### Calculated net spin moment per atom and Fermi velocity of crystals that contain cobalt

We have now completed LDA (VWN) calculations in FLEUR for 6 crystals that contain cobalt, and the table below gives the resulting net spin moment per atom and Fermi velocity for each of them. All calculations start from structures that had previously been relaxed with PBEsol.

\begin{tabular}{lrrr}
\hline
crystal & structure & net moment per atom (μB) & mean Fermi velocity (×10⁵ m/s) \\
\hline
CoIr & R-3m & 0.63 & 4.08 \\
CoAg2 & I4/mmm & 0.55 & 2.82 \\
CoAg & WC type & 0.84 & 2.75 \\
CoAg & P4/mmm & 0.85 & 2.62 \\
FeCoPd & Imm2 & 1.56 & 2.43 \\
MnCoPt2 & P3m1 & 1.05 & 1.91 \\
\hline
\end{tabular}

- Among these crystals, CoIr has the highest Fermi velocity, at 4.08 ×10⁵ m/s, while MnCoPt2 has the lowest, at 1.91 ×10⁵ m/s.
- On the whole, crystals with a higher Fermi velocity tend to have a smaller net spin moment per atom, although the trend is not without exceptions.
- This tendency does not hold everywhere. CoIr has a higher Fermi velocity than CoAg2 (4.08 ×10⁵ m/s against 2.82 ×10⁵ m/s), yet its net spin moment per atom of 0.63 μB is larger than the 0.55 μB of CoAg2.